Listed below are 17 films that contain yttrium with their work function and maximum atomic spin moment, all calculated with PBEsol in VASP.

```
crystal           crystal structure                     film  work function (eV)  max. spin moment of an atom (μB)
YMnSi(100)                   P4/nmm                    7.7 Å               3.469                               2.3
CeYAsN(11-20)                     –    8 Å, Y at the surface               3.062                               0.5
YMnAl(100)                   P4/nmm                    6.3 Å               3.539                               2.5
LaYFe2Si2(100)                    –    8 Å, Y at the surface               3.334                               1.4
YCrO4(001)                   I4_1/a                   11.1 Å               4.880                               1.1
YTiC(11-20)                       –   7 Å, Ti at the surface               3.262                               0.3
Y5Mn5Al3Pb2(100)                  –  10 Å, Pb at the surface               3.699                               2.7
Y5Mn5Al3Ga2(100)                  –  10 Å, Ga at the surface               3.658                               2.8
YMnS2(001)                        –  11 Å, Mn at the surface               4.317                               4.1
GdYN2(110)                   P4/mmm                    9.8 Å               2.900                               6.8
Y4CrNi3(001)                      –  11 Å, Cr at the surface               3.283                               3.6
GdY2N3(11-20)                 P-3m1                    5.2 Å               2.700                               6.8
GdY2P3(001)                       –    8 Å, Y at the surface               3.901                               6.8
GdYS2(001)                        –  11 Å, Gd at the surface               2.320                               6.7
Sm2Y(001)                         –   8 Å, Sm at the surface               2.845                               5.7
GdYGe2(010)                    Amm2                    4.3 Å               3.754                               6.9
PrY2(0001)                        –    8 Å, Y at the surface               3.780                               1.7
```

- In this set, knowing the work function of a crystal says little about its maximum atomic spin moment.
- At 6.9 μB, the maximum atomic spin moment of GdYGe2(010) is the largest listed. YTiC(11-20) sits at the other end with 0.3 μB.
- For YTiC(11-20) and Y4CrNi3(001), the work function hardly differs (3.262 eV against 3.283 eV), while the maximum atomic spin moment does (0.3 μB against 3.6 μB).
- The 5 crystals that contain gadolinium have a mean maximum atomic spin moment of 6.8 μB, the others one of 2.4 μB.